The following table holds results for 8 crystals that contain oxygen, namely their band gaps. These were computed with r2SCAN+D3(BJ) in VASP 6.6.1. The crystal structures used here were relaxed beforehand with PBE+D3(BJ). The mean atomic mass follows from the formula of each crystal, so it is known before any calculation is run.

```
crystal             band gap (eV)  mean atomic mass (u)
AlHO2 (Pmmn)                 5.81                  15.0
CaZnSn2O4 (P4mm)             1.76                  50.9
ZnSnO2 (Cm)                  1.66                  54.0
MgSnO2 (Pm)                  1.56                  43.8
CdSnO2 (P4/nmm)              1.14                  65.8
LaBiS2O (P4/nmm)             1.10                  85.6
Mg2Cd3Sn3O8 (P4mm)           0.00                  54.4
Cd3Cu2Sn3O8 (P4mm)           0.00                  59.3
```

Taken together, the 3 crystals in the table that contain cadmium have a mean band gap of 0.38 eV. For the other crystals, the mean is 2.38 eV. The band gap mostly runs against the mean atomic mass, so that a higher mean atomic mass tends to come with a smaller band gap. One exception is CdSnO2 compared with Mg2Cd3Sn3O8: its mean atomic mass is higher, 65.8 u against 54.4 u, but its band gap of 1.14 eV is larger than the 0.00 eV of Mg2Cd3Sn3O8.